Listed below are 6 crystals of space group Imma together with their formation energy, maximum atomic spin moment and volume per atom. These values were obtained from calculations with PBE+U performed in VASP.

| crystal | formation energy (eV/atom) | max. spin moment of an atom (μB) | volume per atom (Å³) |
|---|---|---|---|
| Na2CrNiO4 | -1.80 | 2.33 | 10.45 |
| LiMnRhO4 | -1.80 | 3.35 | 10.72 |
| CsTlFeF6 | -2.54 | 3.78 | 19.31 |
| CsMnCuF5 | -2.61 | 4.59 | 17.41 |
| KZnFeF6 | -2.76 | 4.42 | 16.03 |
| K2ZnCrF7 | -3.00 | 2.92 | 15.09 |

The maximum atomic spin moment was largest for CsMnCuF5, at 4.59 μB, and smallest for Na2CrNiO4, at 2.33 μB. The maximum atomic spin moment and the volume per atom tended to rise together: where the maximum atomic spin moment was larger, the volume per atom was usually larger as well. This did not hold for LiMnRhO4 and K2ZnCrF7. The maximum atomic spin moment of LiMnRhO4, 3.35 μB, exceeded that of K2ZnCrF7, 2.92 μB, but the volume per atom of LiMnRhO4 was smaller, at 10.72 Å³ against 15.09 Å³.